### Summary of density of states near the Fermi level and distance to the site's neighbours for point defects in crystals that contain tin

Calculated values of density of states near the Fermi level and distance to the site's neighbours are given below for 11 point defects in crystals that contain tin. All were obtained with PBEsol in VASP 6.6.1.

```
crystal	crystal structure	defect	DOS within 0.4 eV of the Fermi level (states/eV per atom)	mean distance to neighbours (Å)
Si4Ge3Sn2C3	Pmm2	Al-doped, cell of 24 atoms	0.119	2.39
Si7Sn3	I-4m2	16.7% Al	0.144	2.63
SiGe2Sn	P3m1	12.5% Bi	0.180	2.72
CdSnB4	Pmmm	12.5% As	0.271	2.69
Cu2AuSn	Amm2	12.5% Li	0.284	2.78
Cu3Sn	P6_3/mmc	8.33% Pt	0.312	2.72
Cd3Ag3Sn2	Pmm2	12.5% Ga	0.318	3.00
AuSn	NiAs type	25% Al	0.319	2.77
Hf2SnC	P6_3/mmc	In-doped, cell of 32 atoms	0.343	3.18
Nb2SnC	P6_3/mmc	25% Sb	0.487	3.07
Zr3Sn	Pm-3n	Sb-doped, cell of 32 atoms	1.285	3.10
```

On the whole, the distance to the site's neighbours is larger where the density of states near the Fermi level is higher, although the tendency is not strict. One departure from this is found for CdSnB4 with 12.5% As compared with SiGe2Sn with 12.5% Bi. The density of states near the Fermi level is higher for CdSnB4 with 12.5% As (0.271 states/eV per atom against 0.180 states/eV per atom), but the distance to the site's neighbours is smaller (2.69 Å against 2.72 Å). Values of the distance to the site's neighbours range from 2.39 Å for Al-doped Si4Ge3Sn2C3 to 3.18 Å for In-doped Hf2SnC. If the table is divided, the 3 crystals that contain silicon give a mean distance to the site's neighbours of 2.58 Å, and the others give 2.91 Å.